This entry lists 14 crystals that contain zinc together with their mean nearest-neighbour distance and density, which I obtained from PBE calculations in VASP. The mean atomic mass is determined by the formula and is not a computed result. Some of these crystals exist only on paper, and calculations like these do not show which of them can be made.

```
crystal        structure  mean atomic mass (u)  mean nearest-neighbour distance (Å)  density (g/cm³)
Ba2ZnBi2            Ibam                151.60                                3.109             6.48
Zn3Bi             I4/mmm                101.28                                3.072             8.16
Lu2Zn3In3           Pmm2                111.32                                2.947             8.70
Zn8AgAu7           Pm-3m                125.61                                2.755            12.91
Zn6AlSb             R-3m                 67.63                                2.673             6.17
ZnCd2Te2S           P3m1                 96.24                                2.662             5.21
Zr2Zn5Pd5             Cm                 86.79                                2.624             8.75
ZnGaCu2           P4/mmm                 65.55                                2.620             8.09
Zn5Hg3Se8             Pm                 97.53                                2.526             6.19
Zn3CdHg2Se3S3         Cm                 86.90                                2.486             5.77
Cu2ZnSnSe4          Pmm2                 78.38                                2.452             5.41
MgZnS2            Pmc2_1                 38.45                                2.385             2.95
MgZn3O4               Cm                 35.56                                1.994             4.78
MgZn4CuO6           P3m1                 37.11                                1.990             5.02
```

Of all entries, Zn8AgAu7 comes out with the highest density (12.91 g/cm³), while MgZnS2 has the lowest (2.95 g/cm³). As a rule, a larger mean nearest-neighbour distance goes with a higher density in this table. Ba2ZnBi2 does not fit this: its mean nearest-neighbour distance is larger than that of Zr2Zn5Pd5 (3.109 Å against 2.624 Å), yet its density is lower (6.48 g/cm³ against 8.75 g/cm³).